The table lists the density of states near the Fermi level and change in volume per atom of 8 sodium-doped crystals. All values were calculated with r2SCAN in VASP.

```
crystal    crystal structure                      defect  DOS within 0.4 eV of the Fermi level (states/eV per atom)  change in volume (%)
Ba2ZrTaO6             P4/mmm  Na-doped, cell of 30 atoms                                                        0.2                  -1.3
ZrHfCN                  P3m1  Na-doped, cell of 36 atoms                                                        0.3                   0.6
KAu4Sn2               I4/mcm  Na-doped, cell of 28 atoms                                                        0.3                  -1.3
HfTiN2                P4/mmm  Na-doped, cell of 32 atoms                                                        0.4                  -0.3
CaHgGeSb2              P-6m2  Na-doped, cell of 30 atoms                                                        0.5                   0.1
RuO2                P4_2/mnm  Na-doped, cell of 24 atoms                                                        0.5                   2.4
Zr                       hcp  Na-doped, cell of 36 atoms                                                        1.0                   0.1
ZrHfV4                 F-43m  Na-doped, cell of 24 atoms                                                        1.4                   3.0
```

When the crystals are compared, a higher density of states near the Fermi level is usually matched by a larger change in volume per atom. Na-doped HfTiN2 is an exception. Its density of states near the Fermi level is higher than that of Na-doped ZrHfCN (0.4 states/eV per atom against 0.3 states/eV per atom). Yet its change in volume per atom, -0.3 %, is smaller than that of Na-doped ZrHfCN, 0.6 %.